Here are change in volume per atom and distance to the site's neighbours for 10 point defects in crystals that contain zinc. All values come from r2SCAN+D4 calculations run in the unnamed code.

| crystal | crystal structure | defect | change in volume (%) | mean distance to neighbours (Å) |
|---|---|---|---|---|
| ZnCdSi2P4 | I-4 | Au-doped, cell of 40 atoms | −0.79 | 2.418 |
| Mg2Zn3S5 | R3m | Li-doped, cell of 40 atoms | −0.76 | 2.362 |
| InGaZnO4 | R3m | Se-doped, cell of 28 atoms | 0.68 | 2.226 |
| ZnTe | zinc blende | 12.5% Ga | 2.46 | 2.743 |
| ZnAg2SiTe4 | I-4 | Ga-doped, cell of 40 atoms | 0.12 | 2.617 |
| ZnCN2 | I-42d | Cd-doped, cell of 48 atoms | 1.98 | 2.204 |
| Zn3N2 | Ia-3 | O-doped, cell of 40 atoms | 0.99 | 2.203 |
| MgZnCd2S4 | Pm | 6.25% Cl | 1.70 | 2.664 |
| Mg2ZnO3 | P-3m1 | Bi-doped, cell of 24 atoms | 10.24 | 2.323 |
| ZnO | R3m | 20% In | 7.49 | 2.170 |

ZnTe with 12.5% Ga comes out with the largest distance to the site's neighbours, 2.743 Å. The smallest distance to the site's neighbours belongs to ZnO with 20% In, at 2.170 Å. Change in volume per atom and distance to the site's neighbours look unrelated in this set, at least as far as we can tell from the table. On average, the distance to the site's neighbours is 2.240 Å for the 3 crystals that contain oxygen and 2.459 Å for the others.